Using GPAW with PBE, the mean nearest-neighbour distance, formation energy and density of states near the Fermi level were calculated for 15 crystals of space group Imma, and the table below presents them side by side.

```
crystal  mean nearest-neighbour distance (Å)  formation energy (eV/atom)  DOS within 0.2 eV of the Fermi level (states/eV per atom)
InTl                                    3.44                        0.02                                                       0.56
LuAlSn                                  2.92                       −0.31                                                       0.43
LuGaPb                                  2.92                       −0.16                                                       0.57
BaZn2                                   2.88                       −0.18                                                       0.67
LuGaGe                                  2.84                       −0.38                                                       0.40
InCuAu                                  2.76                       −0.06                                                       0.35
ZrTaMn                                  2.72                       −0.15                                                       0.77
ZrNbMn                                  2.71                       −0.11                                                       0.86
YFeCu                                   2.71                       −0.05                                                       1.18
ZrVMn                                   2.66                       −0.20                                                       0.83
HfVMn                                   2.65                       −0.25                                                       0.66
LiCuPt                                  2.64                       −0.33                                                       0.39
NbVMn                                   2.59                       −0.18                                                       1.00
TiVMn                                   2.56                       −0.24                                                       0.61
Si2Sn                                   2.45                        0.12                                                       0.13
```

The mean nearest-neighbour distance ranges from 2.45 Å for Si2Sn up to 3.44 Å for InTl, so these two crystals mark the smallest and the largest mean nearest-neighbour distance in the table. Comparing the density of states near the Fermi level with the mean nearest-neighbour distance across the table, we find no consistent pattern connecting them. Along ZrVMn 2.66 Å, ZrNbMn 2.71 Å, ZrTaMn 2.72 Å, where only one element changes down its group, the mean nearest-neighbour distance increases from each crystal to the next.